### Computed band gap, density and mean nearest-neighbour distance in a set of crystals of four elements

Calculations with r2SCAN in VASP gave the band gap, density and mean nearest-neighbour distance of 11 crystals of four elements, which are collected in the table. The column for mean atomic mass is obtained from the formula of each crystal and not from the calculations.

```
crystal,structure,band gap (eV),density (g/cm³),mean nearest-neighbour distance (Å),mean atomic mass (u)
CaAlSiH,P3m1,0.67,2.29,2.0800,24.04
K6NbVSe8,R3,1.58,3.28,2.7077,63.14
K4Ag2AsP,C2/m,1.46,3.43,2.9258,59.75
RbSn2N3O12,R-3,3.26,4.63,1.5341,30.94
KScNb2O6,Amm2,0.00,4.69,2.0757,36.59
AlGaAsN,Pmm2,0.00,4.80,2.0969,46.41
Sr2ScTaO6,P4/mmm,1.72,6.17,2.1356,49.71
ZrV5CN5,P3m1,0.00,6.46,2.0669,35.66
Al4CoRh2Ru,P4mm,0.00,7.69,2.5329,59.22
ZrHf2CN2,P3m1,0.00,11.22,2.2529,81.37
MnNiPdPt,P2/m,0.00,12.34,2.6583,103.78
```

In general, the mean atomic mass is higher where the mean nearest-neighbour distance is larger. Against the tendency, CaAlSiH shows a larger mean nearest-neighbour distance than ZrV5CN5 (2.0800 Å against 2.0669 Å) together with a lower mean atomic mass (24.04 u against 35.66 u). A nearly equal mean nearest-neighbour distance (2.7077 Å for K6NbVSe8, 2.6583 Å for MnNiPdPt) does not bring an equal mean atomic mass here: the values are 63.14 u and 103.78 u.